Calculations with rev-vdW-DF2 in VASP gave the elastic constant C13 and density shown here. The set covers 7 crystals of space group R-3m.

```
crystal   C13 (GPa)  density (g/cm³)
CoCl2         10.66            3.604
La2GeCl2      14.03            4.610
MgGa2Se4      12.48            4.649
La2GeBr2      12.88            5.104
La2GeI2       11.81            5.410
As            29.13            5.670
SnTe2         31.66            6.574
```

Of all entries, SnTe2 shows the highest elastic constant C13, 31.66 GPa. At the other end is CoCl2, with 10.66 GPa. A higher density usually goes with a higher elastic constant C13 in this table. Not all pairs follow the trend. La2GeI2 has a higher density than La2GeCl2 (5.410 g/cm³ vs. 4.610 g/cm³). Its elastic constant C13 is lower, though: 11.81 GPa vs. 14.03 GPa.